## Calculated maximum gap near the Fermi level and maximum atomic spin moment of point defects in crystals that contain oxygen

Calculations with r2SCAN in VASP 6.6.1 gave the maximum gap near the Fermi level and maximum atomic spin moment shown below for 7 point defects in crystals that contain oxygen.

```json
[
  {"crystal": "Sr3V2O8", "crystal structure": "R-3m", "defect": "Sc-doped, cell of 52 atoms", "max. gap near the Fermi level (eV)": 3.75, "max. spin moment of an atom (μB)": 0.15},
  {"crystal": "Sr3As2O8", "crystal structure": "R-3m", "defect": "Ge-doped, cell of 26 atoms", "max. gap near the Fermi level (eV)": 4.74, "max. spin moment of an atom (μB)": 0.22},
  {"crystal": "Na2SO4", "crystal structure": "Fddd", "defect": "Cl-doped, cell of 28 atoms", "max. gap near the Fermi level (eV)": 2.91, "max. spin moment of an atom (μB)": 0.26},
  {"crystal": "Lu2TaNbO8", "crystal structure": "P2", "defect": "N-doped, cell of 24 atoms", "max. gap near the Fermi level (eV)": 2.08, "max. spin moment of an atom (μB)": 0.48},
  {"crystal": "YNbO4", "crystal structure": "C2/c", "defect": "12.5% N", "max. gap near the Fermi level (eV)": 2.04, "max. spin moment of an atom (μB)": 0.54},
  {"crystal": "Mg2VO3", "crystal structure": "Immm", "defect": "S-doped, cell of 36 atoms", "max. gap near the Fermi level (eV)": 1.99, "max. spin moment of an atom (μB)": 2.54},
  {"crystal": "LiLa2FeO6", "crystal structure": "R-3", "defect": "Fe-on-La antisite, cell of 40 atoms", "max. gap near the Fermi level (eV)": 1.16, "max. spin moment of an atom (μB)": 4.08}
]
```

The extremes of maximum atomic spin moment are 4.08 μB for the Fe-on-La antisite in LiLa2FeO6 and 0.15 μB for Sc-doped Sr3V2O8. Crystals with a larger maximum atomic spin moment mostly have a smaller maximum gap near the Fermi level. Compare Ge-doped Sr3As2O8 and Sc-doped Sr3V2O8. The maximum atomic spin moment is 0.22 μB for Ge-doped Sr3As2O8 and 0.15 μB for Sc-doped Sr3V2O8, and the maximum gap near the Fermi level is 4.74 eV for Ge-doped Sr3As2O8 and 3.75 eV for Sc-doped Sr3V2O8. The crystal with the larger maximum atomic spin moment thus has the larger maximum gap near the Fermi level, against the tendency.